For 10 crystals of space group P3m1 that contain carbon we calculated the lattice parameter a, density and formation energy with LDA in Quantum ESPRESSO, and the table collects the results. The mean atomic mass is not a calculated result. It follows directly from the formula.

| crystal | a (Å) | mean atomic mass (u) | density (g/cm³) | formation energy (eV/atom) |
|---|---|---|---|---|
| GeSnPb2C2 | 3.52 | 105.0 | 8.43 | 1.06 |
| Si2GeSnC2 | 3.46 | 45.3 | 5.01 | 0.38 |
| TiNb2SiC4 | 3.30 | 38.7 | 5.17 | 0.03 |
| SiSnPbC | 3.26 | 91.5 | 7.68 | 0.46 |
| HfMoSi2C4 | 3.17 | 47.3 | 6.62 | 0.09 |
| TiSi3C4 | 3.10 | 22.5 | 3.49 | −0.17 |
| TiSi5C6 | 3.09 | 21.7 | 3.42 | −0.21 |
| VMoSi2C4 | 3.07 | 31.4 | 4.82 | 0.08 |
| MoSiC2 | 3.07 | 37.0 | 5.52 | 0.18 |
| MoSi2C3 | 3.07 | 31.4 | 4.79 | 0.11 |

As a rough pattern, crystals with a larger lattice parameter a also tend to have a higher mean atomic mass, though not every pair follows it. TiSi3C4 and MoSiC2 go against the trend. TiSi3C4 has the larger lattice parameter a of the two (3.10 Å versus 3.07 Å), but its mean atomic mass of 22.5 u is lower than the 37.0 u we get for MoSiC2. For the 3 crystals that contain tin, the lattice parameter a averages 3.41 Å, compared with 3.12 Å for the remaining ones.

Volumes calculated with LDA tend to be slightly smaller than measured, so the densities are slightly too high.